### A table of Poisson's ratio, minimum optical phonon frequency and Young's modulus for crystals that contain titanium

The table lists the Poisson's ratio, minimum optical phonon frequency and Young's modulus of 11 crystals that contain titanium. All values were calculated with PET-MAD-S 1.6 in UPET.

| crystal | structure | Poisson's ratio | min. optical phonon at Γ (cm⁻¹) | Young's modulus (GPa) |
|---|---|---|---|---|
| TiVSi2 | Pmmm | 0.296 | 87.2 | 181.0 |
| HfTiRu2O8 | P2/m | 0.315 | -142.0 | 242.4 |
| HfTiMoSi6 | P2 | 0.178 | 133.6 | 294.7 |
| Na2TiCrO6 | P4/mmm | 0.261 | -460.4 | 254.9 |
| TiSi | Cmmm | 0.313 | 157.1 | 149.3 |
| Ti2NbCN2 | I4/mmm | 0.244 | 170.9 | 400.1 |
| TiTaSi2 | R-3m | 0.327 | 170.7 | 144.7 |
| ZrTi2NbSi8 | Amm2 | 0.217 | 154.2 | 223.6 |
| TiAlIrW | F-43m | 0.384 | 130.8 | 145.2 |
| Ti3Mo3C2N4 | P-3m1 | 0.244 | 90.3 | 429.5 |
| TiTaRe2 | P2/m | 0.317 | 117.1 | 215.6 |

The Young's modulus largely runs against the Poisson's ratio. Crystals with a higher Poisson's ratio mostly show a lower Young's modulus. Compare HfTiRu2O8 with TiVSi2. The Poisson's ratio of HfTiRu2O8 is higher, at 0.315 against 0.296. But its Young's modulus is higher, at 242.4 GPa against 181.0 GPa. TiAlIrW has the highest Poisson's ratio, 0.384. HfTiMoSi6 has the lowest Poisson's ratio, 0.178. In the phonon table, a negative frequency represents an imaginary one. An imaginary frequency implies that the structure is unstable in this form.